Here we have 15 crystals that contain oxygen, and for each one the table lists the Poisson's ratio and longitudinal speed of sound, which we calculated with PBE in Quantum ESPRESSO.

| crystal | Poisson's ratio | longitudinal speed of sound (km/s) |
|---|---|---|
| WO3 (Cmcm) | 0.3116 | 5.89 |
| TaCuO3 (R-3c) | 0.3640 | 5.82 |
| SnPbO3 (cubic perovskite) | 0.2668 | 5.33 |
| Zn4SiSnO8 (F-43m) | 0.3867 | 6.05 |
| Mg4SiSnO8 (F-43m) | 0.2781 | 7.82 |
| ScGa3O6 (R3) | 0.3170 | 7.28 |
| Mg3CdO4 (Pm-3m) | 0.2558 | 7.32 |
| SiO2 (P6_222) | 0.4037 | 8.45 |
| LaScAs2O8 (I-4m2) | 0.3435 | 5.90 |
| LiInO2 (P-6m2) | 0.3224 | 5.91 |
| NaLaO2 (I4_1/amd) | 0.3080 | 5.24 |
| ScIn3O6 (R3) | 0.3222 | 6.20 |
| Sc2AlBiO6 (R-3) | 0.2850 | 6.48 |
| LaZnPO (P4/nmm) | 0.2712 | 4.72 |
| SrHf2PbO6 (P4/mmm) | 0.2625 | 5.72 |

The longitudinal speed of sound spans from 4.72 km/s for LaZnPO up to 8.45 km/s for SiO2. For Poisson's ratio and longitudinal speed of sound, there's no clear pattern across the table. Averaged over the 3 crystals that contain silicon, the longitudinal speed of sound is 7.44 km/s, while the others come to 5.98 km/s. It is worth keeping in mind that some of these crystals exist only on paper. The calculations say nothing about whether each one can actually be made.